## Crystals of space group P-3m1: bulk modulus, mean nearest-neighbour distance and Debye temperature

Here the bulk modulus, mean nearest-neighbour distance and Debye temperature of 18 crystals of space group P-3m1 are shown. Each value was calculated in UPET 0.3.1, with PET-OMAD-S as the method.

| crystal | bulk modulus (GPa) | mean nearest-neighbour distance (Å) | elastic Debye temperature (K) |
|---|---|---|---|
| ReW2O9 | 237.4 | 1.88 | 581.1 |
| HfTi2N3 | 254.2 | 2.14 | 645.1 |
| Zr2VC3 | 243.8 | 2.22 | 745.2 |
| Hf2TiC2N | 241.3 | 2.23 | 592.1 |
| YAlInN3 | 183.5 | 2.24 | 545.5 |
| Sc5InN6 | 196.1 | 2.24 | 746.2 |
| Sc3C2I | 96.7 | 2.41 | 504.9 |
| ScAl2Ni3 | 139.8 | 2.50 | 430.6 |
| Al3CoRh2 | 187.5 | 2.50 | 503.4 |
| Al3CoIr2 | 211.6 | 2.51 | 421.7 |
| Al3RhRu2 | 200.2 | 2.57 | 513.6 |
| SrCd2P2 | 60.9 | 2.71 | 297.6 |
| TiAl | 91.0 | 2.79 | 504.2 |
| NbGaTe2 | 42.0 | 2.89 | 170.7 |
| SrMg2Sb2 | 38.4 | 2.96 | 260.2 |
| ZnPb2Te3 | 45.0 | 3.04 | 133.6 |
| BaMg2Bi2 | 31.9 | 3.07 | 186.6 |
| Ba3ZnCd2 | 23.0 | 3.54 | 157.4 |

When the crystals are compared in pairs, the one with the larger mean nearest-neighbour distance usually has the lower Debye temperature. The trend does not hold everywhere. Compared with ReW2O9, Sc5InN6 has a larger mean nearest-neighbour distance (2.24 Å against 1.88 Å), but its Debye temperature is higher (746.2 K against 581.1 K). The mean nearest-neighbour distance ranges from 1.88 Å for ReW2O9 to 3.54 Å for Ba3ZnCd2.